The table covers 10 crystals that contain aluminium. Its columns give the band gaps, as calculated with WC in FLEUR MaX-R8.1. The geometries come from an earlier relaxation with LDA. The mean atomic mass depends only on the formula. The calculations do not affect it.

| crystal | structure | mean atomic mass (u) | band gap (eV) |
|---|---|---|---|
| La2ScAlO6 | R-3 | 44.6 | 4.393 |
| AlCuO2 | P6_3/mmc | 30.6 | 2.114 |
| ScAlInN3 | P3m1 | 38.1 | 1.650 |
| GaAlP2 | P-4m2 | 39.7 | 1.429 |
| AlIn2Sb3 | P3m1 | 103.7 | 0.344 |
| Al8Ni6CuPt | Pmmm | 51.7 | 0.000 |
| ZrTa3AlC5 | R3m | 72.1 | 0.000 |
| TaMnAlPt | F-43m | 114.5 | 0.000 |
| Al8CuAg6Pt | Pmmm | 70.1 | 0.000 |
| TaMnAlNi | F-43m | 80.4 | 0.000 |

Crystals with a higher mean atomic mass mostly have a smaller band gap. The tendency does not hold for AlIn2Sb3 and Al8Ni6CuPt. The mean atomic mass of AlIn2Sb3 is higher: 103.7 u against 51.7 u. But its band gap is larger: 0.344 eV against 0.000 eV.